## Calculated elastic constant C13, Poisson's ratio, shear modulus and Fermi velocity across elemental crystals

The table below lists elastic constant C13, Poisson's ratio, shear modulus and Fermi velocity for 7 elemental crystals, all calculated with PBEsol in GPAW.

```
crystal       C13 (GPa)  Poisson's ratio  shear modulus (GPa)  mean Fermi velocity (×10⁵ m/s)
Y (P6_3/mmc)      19.73            0.243                 26.2                           2.568
Os (hcp)         237.58            0.233                282.9                           8.018
Na (hcp)           3.26            0.331                  3.0                          10.607
Na (I4/mmm)        7.31            0.341                  2.8                          10.706
Au (hcp)         135.64            0.415                 31.0                          12.745
Ge (I4/mmm)       33.32            0.266                 33.3                          16.448
Si (I4/mmm)       46.51            0.278                 44.6                          17.617
```

The elastic constant C13 and the shear modulus move in the same direction for most of these crystals, with a higher elastic constant C13 generally meaning a higher shear modulus. Look at Na (I4/mmm) and Na (hcp) to see that the rule is not strict: Na (I4/mmm) has a higher elastic constant C13 (7.31 GPa against 3.26 GPa), but a lower shear modulus (2.8 GPa against 3.0 GPa). For the shear modulus, the extremes are Os (282.9 GPa) and Na (I4/mmm) (2.8 GPa).